# Calculated volumes per atom: crystals that contain aluminium

Below are volumes per atom for 18 crystals that contain aluminium. The values were computed with PBE, using CP2K. Unlike the other values, the mean atomic mass is not computed. It is derived from the formula.

| crystal | mean atomic mass (u) | volume per atom (Å³) |
|---|---|---|
| YSc4Al3N8 (Pm) | 29 | 10.9 |
| YAlO3 (cubic perovskite) | 33 | 10.2 |
| LaTiAl2O6 (P3m1) | 34 | 10.9 |
| BaZrAl2O6 (R32) | 38 | 11.3 |
| CaAl8InCo2 (Cmmm) | 41 | 18.3 |
| AlGaIn2O4 (P-31m) | 49 | 12.8 |
| AlNiCu (I4mm) | 50 | 12.2 |
| LaAl2B (P6_222) | 51 | 18.9 |
| Al4Sb3As3P4 (R3m) | 59 | 24.8 |
| AlAg (WC type) | 67 | 16.9 |
| TiAlRu2 (Heusler) | 69 | 14.2 |
| Li3Al2Bi2 (C2/m) | 70 | 23.8 |
| AlGaIn2As3N (R3m) | 71 | 23.3 |
| VAl4HgSe8 (F-43m) | 71 | 23.1 |
| AlIn3SbP3 (Pmm2) | 73 | 27.4 |
| AlSb (rock salt) | 74 | 24.1 |
| Al5InSb6 (P31m) | 82 | 31.3 |
| AlAg2Ir2As (P4mm) | 117 | 17.3 |

Of the crystals listed, Al5InSb6 has the largest volume per atom and YAlO3 the smallest. As a tendency, volume per atom is larger in crystals whose mean atomic mass is higher.

AlAg2Ir2As and Al4Sb3As3P4 depart from this. The mean atomic mass of AlAg2Ir2As is higher (117 u against 59 u), but its volume per atom is smaller (17.3 Å³ against 24.8 Å³). Of the crystals listed, 4 contain antimony. Their mean volume per atom is 26.9 Å³, against 16.0 Å³ for the others.